### Density of states near the Fermi level and volume per atom in crystals that contain aluminium

We calculated the density of states near the Fermi level and volume per atom of 8 crystals that contain aluminium. The method was HSE12s+SOC. The program was the unnamed code. The results are collected in the table below.

| crystal | DOS within 0.2 eV of the Fermi level (states/eV per atom) | volume per atom (Å³) |
|---|---|---|
| Zr3Al3NiCu2 (P-62m) | 0.305 | 16.34 |
| AlRu3W2 (P4/mmm) | 0.680 | 13.98 |
| Zr3Al3Cu2Rh (P-62m) | 0.531 | 16.85 |
| Ta2AlRu3 (P4/mmm) | 0.443 | 14.68 |
| AlRu3Mo2 (P4/mmm) | 0.708 | 13.82 |
| Ti2AlRu3 (P4/mmm) | 0.366 | 13.78 |
| Zr3Al3Cu2Pt (P-62m) | 0.398 | 16.96 |
| Zr3Al3Cu2Pd (P-62m) | 0.411 | 16.97 |

Let us start with the volume per atom. Zr3Al3Cu2Pd has the largest volume per atom in the table, at 16.97 Å³. Ti2AlRu3 has the smallest, at 13.78 Å³. We looked for a connection between the volume per atom and the density of states near the Fermi level. In this table, none is clearly visible.